### Table of elastic constant C13, elastic constant C44 and elastic constant C11 for crystals of space group I-4

The following table gives the elastic constant C13, elastic constant C44 and elastic constant C11 for 17 crystals of space group I-4. The values are results of PET-OMat-S calculations run in UPET. Mean atomic masses are also listed. They follow from the formula of each crystal rather than from the calculations.

```
crystal     mean atomic mass (u)  C13 (GPa)  C44 (GPa)  C11 (GPa)
Li4VO4                        16       49.7         30       72.1
Si4GeC5                       25      115.5        219      395.4
TiSi4GeN8                     25      167.6        152      321.5
LiFeAsO4                      29       47.0         24       72.4
HfV2SiO8                      36      130.7         38      359.4
Hf2VAlO8                      47      124.6         34      379.9
LiAlSn2P4                     49       39.8         39       77.8
AlCuSiSe4                     62       30.0         36       63.4
Ga2HgS4                       67       28.8         30       54.1
InAg2BSe4                     82       45.5         21       73.4
Pd3P                          88      140.5         27      147.4
Ga2HgSe4                      94       25.0         26       46.3
MnGaCu2Te4                    95       41.8         18       58.2
AlInCu2Te4                    97       37.5         27       62.2
AlGaIn2Sb4                   102       30.6         29       60.7
ZnAg2GeTe4                   108       33.4         21       54.0
AlInAg2Te4                   108       32.8         20       51.4
```

The highest elastic constant C13 in the table belongs to TiSi4GeN8 (167.6 GPa), whereas the lowest elastic constant C13 is found for Ga2HgSe4 (25.0 GPa). As a rule, though not without exceptions, a higher elastic constant C11 is accompanied by a higher elastic constant C13.

Against this tendency, Si4GeC5 has a higher elastic constant C11 than TiSi4GeN8 (395.4 GPa and 321.5 GPa) but a lower elastic constant C13 (115.5 GPa and 167.6 GPa). The comparison between LiAlSn2P4 and Li4VO4 yields an additional exception, since LiAlSn2P4 combines the higher elastic constant C11 (77.8 GPa versus 72.1 GPa) with an elastic constant C13 that is lower than that of Li4VO4 (39.8 GPa versus 49.7 GPa). For the rest of the table the mean elastic constant C13 is 52.1 GPa, whereas for the 4 crystals that contain silicon it is 110.9 GPa.